# A table of point defects in crystals that contain sulfur with their substitution energy, change in volume per atom and distance to the site's neighbours

For this exercise, the substitution energy, change in volume per atom and distance to the site's neighbours of 13 point defects in crystals that contain sulfur were calculated with PET-OMAD-S+D3(BJ), using UPET, and collected in the table below.

\begin{tabular}{lrrrrr}
\hline
crystal & crystal structure & defect & substitution energy (eV) & change in volume (\%) & mean distance to neighbours (Å) \\
\hline
WMoS4 & P-6m2 & Nb-doped, cell of 24 atoms & -0.86 & 0.541 & 2.4190 \\
ZnCu2GeS4 & I-42m & Si-doped, cell of 40 atoms & -0.86 & -0.692 & 2.1463 \\
GaS & R-3m & Cl-doped, +2.4\% biaxial strain in the (0001) plane, cell of 64 atoms & 0.43 & 0.377 & 2.5515 \\
ZnCdSeS & R3m & I-doped, cell of 28 atoms & 0.48 & 2.721 & 2.8102 \\
Mo2SeS3 & P3m1 & Cl-doped, cell of 24 atoms & 0.77 & 0.230 & 2.4527 \\
Hg4Te3S & P-43m & As-doped, cell of 32 atoms & 0.77 & -1.497 & 2.5321 \\
MoSeS & P-6m2 & Cl-doped, cell of 24 atoms & 0.81 & 0.323 & 2.4613 \\
WMoSeS3 & Pm & P-doped, cell of 24 atoms & 0.92 & -0.930 & 2.4264 \\
W4SeS7 & P3m1 & As-doped, cell of 48 atoms & 1.03 & -0.115 & 2.5468 \\
W4Se5S3 & P3m1 & Br-doped, cell of 36 atoms & 1.35 & 0.864 & 2.5821 \\
ZnCd2HgSe3S & Pm & Sb-doped, cell of 32 atoms & 1.63 & 0.914 & 2.6457 \\
Zn6Se5S & Cm & N-doped, cell of 24 atoms & 2.06 & -5.133 & 1.9417 \\
Cu2ZnSnS4 & I-42m & Sb-doped, cell of 32 atoms & 2.72 & 3.306 & 2.6342 \\
\hline
\end{tabular}

Reading down the column, we found the largest distance to the site's neighbours for I-doped ZnCdSeS (2.8102 Å) and the smallest distance to the site's neighbours for N-doped Zn6Se5S (1.9417 Å). On the whole, the distance to the site's neighbours was larger where the change in volume per atom was larger. For Nb-doped WMoS4 compared with As-doped Hg4Te3S, the tendency was reversed. The change in volume per atom was 0.541 % against −1.497 %, while the distance to the site's neighbours was 2.4190 Å against 2.5321 Å, so Nb-doped WMoS4 had the larger change in volume per atom and still the smaller distance to the site's neighbours.

The defects carried no charge. Their energies assumed that atoms were exchanged with the pure elements.